### Table of densities of states near the Fermi level: crystals of space group Pm

This table covers 12 crystals of space group Pm. Their densities of states near the Fermi level come from LDA calculations run in VASP. Structures come from a prior relaxation with PBEsol. The mean atomic mass column is derived from each formula rather than computed.

| crystal | DOS within 0.2 eV of the Fermi level (states/eV per atom) | mean atomic mass (u) |
|---|---|---|
| Ni4Si3Ge | 0.252 | 48.96 |
| ZrV2IrSi4 | 0.595 | 62.21 |
| CoNi3Ge4 | 0.333 | 65.69 |
| Ni2PdRuSi2Ge2 | 0.277 | 65.79 |
| Pd2Ru2Si3Ge | 0.287 | 71.48 |
| Pd4Si3Ge | 0.238 | 72.82 |
| Cu3AgRh2 | 0.805 | 84.05 |
| Pd2Pt2Si3Ge | 0.244 | 94.99 |
| CuAg3Pd2Sn2 | 0.362 | 104.68 |
| Ta3PtSi4 | 0.503 | 106.28 |
| Pt4Si3Ge | 0.231 | 117.15 |
| CuAg3Au2Sn2 | 0.273 | 127.31 |

Across the table, the density of states near the Fermi level says little about the mean atomic mass.